The formation energy, volume per atom and Debye temperature of 18 crystals of four elements were calculated with MACE-MPA-0 in MACE, and the results are collected in the following table.

| crystal | structure | formation energy (eV/atom) | volume per atom (Å³) | elastic Debye temperature (K) |
|---|---|---|---|---|
| TaNb3VN5 | Cm | -1.0109 | 10.6 | 613.54 |
| Ta2NbVC4 | P4/mmm | -0.5900 | 10.8 | 652.99 |
| FeCo2Ni4Pd | P-4m2 | 0.0039 | 11.7 | 472.87 |
| TaNb2AlCo8 | Cm | -0.2217 | 12.4 | 425.38 |
| PtSi5SnC5 | P3m1 | -0.0311 | 12.6 | 572.61 |
| AlFeNiRu | F-43m | -0.3048 | 12.8 | 431.60 |
| SiGeN2O | P2_1 | -1.1875 | 13.2 | 605.66 |
| HfTi2Pb3O9 | P-3m1 | -2.5280 | 13.3 | 415.08 |
| NiPdSiGe | Pmc2_1 | -0.4321 | 14.2 | 374.82 |
| Mg3ZnCd4O8 | P1 | -1.7884 | 14.4 | 332.29 |
| B3SbAsP | Imm2 | 0.0693 | 14.5 | 486.56 |
| TiTaNb2Re4 | P2_1/m | -0.2130 | 16.0 | 365.35 |
| PdPt3SiGe3 | Pm | -0.5257 | 16.3 | 263.85 |
| GaB3SbAs3 | Pmm2 | 0.1097 | 17.2 | 379.27 |
| Sc2Ga4FeGe2 | I4/mmm | -0.4477 | 17.5 | 342.35 |
| MgZnSiS4 | Imma | -0.7069 | 19.0 | 374.03 |
| Zn4CdTeS4 | R3m | -0.6675 | 23.1 | 257.00 |
| Tl3AsSeS2 | Cm | -0.3202 | 30.1 | 82.54 |

The Debye temperature ranges from 82.54 K for Tl3AsSeS2 up to 652.99 K for Ta2NbVC4. As a rule, though not without exceptions, a higher Debye temperature goes together with a smaller volume per atom in this table. One exception is GaB3SbAs3 compared with Mg3ZnCd4O8. Its Debye temperature of 379.27 K exceeds the 332.29 K of Mg3ZnCd4O8, while its volume per atom of 17.2 Å³ is larger than the 14.4 Å³ of Mg3ZnCd4O8. Taking the 3 crystals that contain sulfur as one group, we find a mean Debye temperature of 237.86 K, and for all other crystals 448.95 K.